### Calculated degree of spin polarisation near the Fermi level and net spin moment per atom for crystals of two elements

The table covers 9 crystals of two elements. For each one it lists the degree of spin polarisation near the Fermi level and net spin moment per atom, as calculated in VASP 6.6.1 with r2SCAN. Before these calculations, the structures had been relaxed with PBEsol, which is not the method used for the values here.

| crystal | structure | degree of spin polarisation (%) | net moment per atom (μB) |
|---|---|---|---|
| Fe3W | Cu3Au type | 68 | 1.0 |
| NiAg | P4/mmm | 67 | 0.2 |
| Fe2Ni | Cmme | 64 | 2.0 |
| FeNi | Pmmn | 62 | 1.7 |
| FeCo | P2/c | 55 | 2.3 |
| MnIr3 | P6_3/mmc | 54 | 0.5 |
| Fe2N | P-31m | 33 | 1.4 |
| RuRe | CsCl type | 14 | 0.5 |
| VC | WC type | 5 | 0.4 |

For this set of crystals, degree of spin polarisation near the Fermi level and net spin moment per atom appear to be unrelated. With 55 % and 54 %, FeCo and MnIr3 are almost equal in degree of spin polarisation near the Fermi level, yet the net spin moment per atom is 2.3 μB for FeCo and 0.5 μB for MnIr3.